## Density of states near the Fermi level, distance to the site's neighbours and change in volume per atom for a set of point defects in crystals that contain nitrogen

Using r2SCAN as implemented in the unnamed plane-wave code, the density of states near the Fermi level, distance to the site's neighbours and change in volume per atom of 8 point defects in crystals that contain nitrogen were calculated. The results are shown below.

| crystal | crystal structure | defect | DOS within 0.4 eV of the Fermi level (states/eV per atom) | mean distance to neighbours (Å) | change in volume (%) |
|---|---|---|---|---|---|
| WN | WC type | 5.56% B | 0.46 | 2.197 | 0.45 |
| W2MoN3 | R32 | 25% Ta | 0.49 | 2.192 | 0.99 |
| TiNb3N4 | Imm2 | Hf-doped, cell of 32 atoms | 0.37 | 2.242 | 1.27 |
| Zr3CN | R3c | F-doped, cell of 30 atoms | 0.53 | 2.400 | 0.20 |
| Zr2HfTi3N6 | Cm | 16.7% S | 0.40 | 2.483 | 9.67 |
| Ti2BrN | P-6m2 | F-doped, −1% biaxial strain in the (0001) plane, cell of 36 atoms | 0.54 | 2.317 | 0.58 |
| Ta5NbN6 | Pm | Sb-doped, cell of 24 atoms | 0.14 | 2.236 | 1.80 |
| Nb4CN | P2_1/m | 6.25% Hf | 0.40 | 2.251 | 0.72 |

As a rule, though with some exceptions, the crystals with the higher densities of states near the Fermi level have the smaller changes in volume per atom. Not every pair follows the pattern. For Zr2HfTi3N6 with 16.7% S and Hf-doped TiNb3N4, the densities of states near the Fermi level are 0.40 states/eV per atom and 0.37 states/eV per atom, so Zr2HfTi3N6 with 16.7% S has the higher density of states near the Fermi level, yet the changes in volume per atom are 9.67 % and 1.27 %, and the change in volume per atom of Zr2HfTi3N6 with 16.7% S is the larger one.

The 3 crystals that contain niobium have a mean density of states near the Fermi level of 0.30 states/eV per atom, and the others one of 0.48 states/eV per atom. The density of states near the Fermi level is highest for F-doped Ti2BrN and lowest for Sb-doped Ta5NbN6, with values of 0.54 states/eV per atom and 0.14 states/eV per atom.